For 12 crystals that contain indium, we collect here the Fermi velocity and Debye temperature as calculated with PBEsol using VASP.

| crystal | structure | mean Fermi velocity (×10⁵ m/s) | elastic Debye temperature (K) |
|---|---|---|---|
| HfInCu2 | Heusler | 7.4 | 299 |
| InMo3 | P4/mmm | 3.3 | 359 |
| InAu2 | I4/mmm | 11.1 | 143 |
| InAu3 | Cu3Au type | 11.6 | 137 |
| InTlPt | half-Heusler | 9.1 | 160 |
| LiIn2Pt | Heusler | 10.8 | 238 |
| InPtSn | half-Heusler | 10.5 | 210 |
| TiIn | P4/mmm | 3.6 | 365 |
| In2SbP | R-3m | 8.1 | 212 |
| InPt2Ir | P4/mmm | 4.7 | 304 |
| InCuPb2 | P4/mmm | 9.7 | 113 |
| ScInPd2 | Heusler | 6.5 | 281 |

Among these crystals, TiIn has the highest Debye temperature at 365 K, while InCuPb2 has the lowest at 113 K. The Debye temperature and the Fermi velocity tend to run counter to each other, with a higher Debye temperature generally accompanied by a lower Fermi velocity. Still, there are departures from the trend, such as LiIn2Pt and InTlPt. Here LiIn2Pt has the higher Debye temperature, at 238 K against 160 K, while its Fermi velocity is higher, at 10.8 ×10⁵ m/s against 9.1 ×10⁵ m/s.